# Band gap, volume per atom and density computed for crystals of space group Cmcm that contain chlorine

What follows are calculated band gap, volume per atom and density for 8 crystals of space group Cmcm that contain chlorine. I did the calculations in the unnamed plane-wave code at the r2SCAN level. The mean atomic mass I list is simply worked out from the formula of each crystal.

```json
[
  {"crystal": "LiH2ClO", "band gap (eV)": 6.2, "volume per atom (Å³)": 11.06, "mean atomic mass (u)": 12.1, "density (g/cm³)": 1.81},
  {"crystal": "NaLiH4Cl2O2", "band gap (eV)": 5.9, "volume per atom (Å³)": 12.50, "mean atomic mass (u)": 13.7, "density (g/cm³)": 1.82},
  {"crystal": "NaH2ClO", "band gap (eV)": 5.7, "volume per atom (Å³)": 13.87, "mean atomic mass (u)": 15.3, "density (g/cm³)": 1.83},
  {"crystal": "AgCl", "band gap (eV)": 1.0, "volume per atom (Å³)": 20.41, "mean atomic mass (u)": 71.7, "density (g/cm³)": 5.83},
  {"crystal": "SrBiClO2", "band gap (eV)": 3.9, "volume per atom (Å³)": 20.05, "mean atomic mass (u)": 72.8, "density (g/cm³)": 6.03},
  {"crystal": "InCl", "band gap (eV)": 1.4, "volume per atom (Å³)": 29.52, "mean atomic mass (u)": 75.1, "density (g/cm³)": 4.23},
  {"crystal": "Cs2InAgBr3Cl3", "band gap (eV)": 0.6, "volume per atom (Å³)": 31.86, "mean atomic mass (u)": 83.5, "density (g/cm³)": 4.35},
  {"crystal": "WPb3BrClO5", "band gap (eV)": 2.8, "volume per atom (Å³)": 19.11, "mean atomic mass (u)": 91.0, "density (g/cm³)": 7.91}
]
```

I see a general trend: a larger volume per atom usually comes with a smaller band gap. Compare SrBiClO2 with WPb3BrClO5. The volume per atom of SrBiClO2 is 20.05 Å³, that of WPb3BrClO5 19.11 Å³, but the band gap of SrBiClO2, 3.9 eV, is larger than that of WPb3BrClO5, 2.8 eV. The spread in band gap is set by LiH2ClO, at 6.2 eV, and Cs2InAgBr3Cl3, at 0.6 eV. Although AgCl and SrBiClO2 are about level in volume per atom, at 20.41 Å³ and 20.05 Å³, they are well apart in band gap, at 1.0 eV and 3.9 eV.